Crystals of two elements: mean nearest-neighbour distance and density

Using r2SCAN+SOC in the unnamed code, we calculated the mean nearest-neighbour distance and density of 13 crystals of two elements, and the results are listed below. Unlike the other columns, the mean atomic mass comes straight from the formula rather than from the calculations.

```
crystal               mean atomic mass (u)  mean nearest-neighbour distance (Å)  density (g/cm³)
Li7Sn2 (Cmmm)                           32                                 2.73             2.98
Ag3P (R-3m)                             89                                 2.39             5.50
InTe (I4/mcm)                          121                                 3.03             6.04
Al5Ir (Pmmm)                            55                                 2.66             6.08
ZrGe2 (Cmcm)                            79                                 2.68             7.18
ZrTe (NiAs type)                       109                                 2.93             7.53
Cd2Cu (antifluorite)                    96                                 2.69             8.00
V3Mo2 (R-3m)                            69                                 2.60             8.11
NbN (WC type)                           53                                 2.23             8.17
SrRh2 (cubic Laves)                     98                                 2.88             8.56
GaCu7 (Fm-3m)                           64                                 2.56             9.05
InPd5 (R32)                            108                                 2.78            11.46
Ta3Mo2 (R-3m)                          147                                 2.75            14.42
```

The largest mean nearest-neighbour distance in the table belongs to InTe (3.03 Å). The smallest mean nearest-neighbour distance belongs to NbN (2.23 Å). Crystals with a higher mean atomic mass tend to have a larger mean nearest-neighbour distance as well, though there are exceptions. Exceptions exist. For Ag3P, the mean atomic mass is 89 u and the mean nearest-neighbour distance 2.39 Å, for Li7Sn2 they are 32 u and 2.73 Å, so the mean atomic mass of Ag3P is higher while its mean nearest-neighbour distance is smaller.